Calculated effective electron mass and minimum direct gap for crystals that contain carbon

This page collects the calculated effective electron mass and minimum direct gap of 8 crystals that contain carbon, obtained with PBE in SIESTA 5.4.2. Structures come from an earlier relaxation with r2SCAN. Mean atomic masses come from the formulas, not from the calculations.

```
crystal,structure,mean atomic mass (u),electron mass (mₑ),minimum direct gap (eV)
ZrSiC2,P6_3mc,35.8,0.5,0.892
Tl2CO3,P6_3/mcm,78.1,0.4,1.005
K2PtC2,P-3m1,59.5,0.3,1.080
Si5SnC6,C2,27.6,0.3,1.525
Cs2CO3,P6_3/mcm,54.3,0.6,3.632
Rb2CO3,P6_3/mcm,38.5,0.5,3.921
Na2ScPCO7,P2_1/m,20.5,4.2,4.407
CsLuC2O6,C2/c,42.8,1.0,4.506
```

On the whole, the minimum direct gap is larger where the effective electron mass is larger. Compare ZrSiC2 and Si5SnC6: the effective electron mass of ZrSiC2 is larger (0.5 mₑ against 0.3 mₑ), but its minimum direct gap is smaller (0.892 eV against 1.525 eV). CsLuC2O6 tops the table in minimum direct gap with 4.506 eV, while ZrSiC2 is at the bottom with 0.892 eV.